Calculated values (HSEsol, the unnamed code) of the band gaps are tabulated for 15 crystals of three elements. The crystal structures had been relaxed beforehand with LDA. Unlike the other columns, the mean atomic mass is fixed by the formula.

```
crystal                    mean atomic mass (u)  band gap (eV)
BaFeO3 (cubic perovskite)                 48.23           0.00
Na3InSe2 (Pmmm)                           56.96           0.00
Sc2Te2Se (I-4m2)                          84.82           0.00
GaIn3P4 (I-43m)                           67.26           0.00
Pb3TeS2 (I4/mmm)                         135.55           0.33
Ga3InSb4 (R3m)                           101.38           0.54
Ga2BSb3 (Cc)                              85.92           0.89
Sc2SeS2 (I-4m2)                           46.60           1.19
Ga2BP3 (Cc)                               40.53           1.68
MgCo2O4 (Cmcm)                            29.45           2.83
BaTiO3 (Amm2)                             46.64           3.51
Be5CdO6 (Cm)                              21.12           4.10
ZrGeO4 (I-4m2)                            37.98           4.94
ZnBe5O6 (Cm)                              17.20           6.51
MgSiO3 (R-3)                              20.08           8.36
```

Mean band gap: 4.32 eV for the 7 crystals that contain oxygen, 0.58 eV for all others. Where the mean atomic mass is higher, the band gap is mostly smaller. Against the tendency, the band gap of Ga2BSb3 is larger than that of BaFeO3 (0.89 eV against 0.00 eV), although Ga2BSb3 has the higher mean atomic mass (85.92 u against 48.23 u).